## Films with (110) faces: ionisation energy and electron affinity

The table holds calculated ionisation energy and electron affinity of 9 films with (110) faces. Method: PBE+D3(BJ). Program: SIESTA.

| crystal | crystal structure | film | ionisation energy (eV) | electron affinity (eV) |
|---|---|---|---|---|
| KNa2Cl3(110) | – | 8 Å, Na at the surface | 5.845 | 2.34 |
| AlP(110) | zinc blende | 5.8 Å | 5.457 | 5.03 |
| KCl(110) | – | 8 Å, K at the surface | 5.280 | 0.74 |
| InP(110) | zinc blende | 12.5 Å | 5.043 | 3.87 |
| Rb2KCl3(110) | – | 8 Å, Rb at the surface | 5.015 | 0.32 |
| Li2O(110) | antifluorite | 11.5 Å | 4.851 | 1.06 |
| SnC(110) | zinc blende | 7.1 Å, H-capped | 4.582 | 2.36 |
| CaGeN2(110) | I-42d | 7.7 Å | 4.274 | 2.47 |
| Ba2AgSb(110) | Heusler | 11.8 Å | 2.324 | 2.14 |

The ionisation energy varies without clear relation to the electron affinity. The mean electron affinity is 1.13 eV for the 3 crystals that contain potassium. It is 2.82 eV for the rest.